# Crystals that contain zinc, calculated effective hole mass, effective electron mass and band gap

The table lists effective hole mass, effective electron mass and band gap for 10 crystals that contain zinc, calculated with r2SCAN in GPAW 26.7.0. The calculations use structures relaxed with PBEsol. Mean atomic masses are taken from the formulas, not from the calculations.

| crystal | mean atomic mass (u) | hole mass (mₑ) | electron mass (mₑ) | band gap (eV) |
|---|---|---|---|---|
| ZnGa2S4 (I-4) | 47.58 | 0.5 | 0.253 | 3.02 |
| Li4Zn4AsP3 (P-43m) | 38.09 | 0.2 | 0.296 | 1.30 |
| Zn2Cu4SiGeS8 (C2) | 46.38 | 0.6 | 0.264 | 1.21 |
| MgZnSi2O6 (R3) | 24.18 | 2.2 | 0.399 | 5.41 |
| MgZn3Se4 (I-42m) | 67.04 | 0.3 | 0.152 | 2.24 |
| MgZn2Te3 (P3m1) | 89.64 | 0.3 | 0.136 | 1.96 |
| Mg3Zn2CdSe6 (P3m1) | 65.83 | 0.5 | 0.159 | 1.88 |
| SrZn2P2 (P-3m1) | 56.07 | 0.2 | 0.332 | 1.08 |
| Li4Zn4As3P (P-43m) | 45.42 | 0.2 | 0.295 | 1.34 |
| MgZnCd2O4 (P3m1) | 47.31 | 0.6 | 0.166 | 0.48 |

The effective electron mass is largest for MgZnSi2O6, at 0.399 mₑ, and smallest for MgZn2Te3, at 0.136 mₑ. Crystals with a larger effective electron mass mostly have a lower mean atomic mass. One exception is SrZn2P2 compared with Zn2Cu4SiGeS8: its effective electron mass is larger (0.332 mₑ against 0.264 mₑ), but its mean atomic mass is higher (56.07 u against 46.38 u).